I ran PBE calculations in VASP for 8 films that contain nitrogen. The table gives their electron affinity, minimum direct gap and ionisation energy. Before these calculations, the structures were relaxed with PBEsol.

| crystal | crystal structure | film | electron affinity (eV) | minimum direct gap (eV) | ionisation energy (eV) |
|---|---|---|---|---|---|
| SiGeN2O(001) | P2_1 | 9.6 Å | 3.756 | 2.96 | 6.5 |
| AlN(110) | zinc blende | 7.7 Å | 3.166 | 2.68 | 5.5 |
| Si3N4(0001) | – | 7 Å, N at the surface | 3.846 | 1.92 | 5.8 |
| Si6Sb2N4O3(010) | – | 8 Å, Sb at the surface | 2.732 | 1.40 | 4.1 |
| AlBPN(010) | Cm | 6.1 Å | 3.713 | 1.25 | 4.9 |
| Si2CN4(010) | P2_1/m | 6.9 Å | 4.291 | 0.92 | 5.2 |
| MgGeN2(11-20) | R-3m | 5.9 Å | 3.658 | 0.84 | 4.5 |
| ScAlN2(010) | C2/m | 7.6 Å | 3.100 | 0.80 | 3.8 |

Crystals with a larger minimum direct gap mostly have a higher ionisation energy as well. It is a tendency, not a strict rule. Si6Sb2N4O3(010) and Si2CN4(010) go against this. Si6Sb2N4O3(010) has the larger minimum direct gap, 1.40 eV against 0.92 eV. Yet its ionisation energy is lower, 4.1 eV against 5.2 eV. For ionisation energy, SiGeN2O(001) is at the top with 6.5 eV. ScAlN2(010) is at the bottom with 3.8 eV.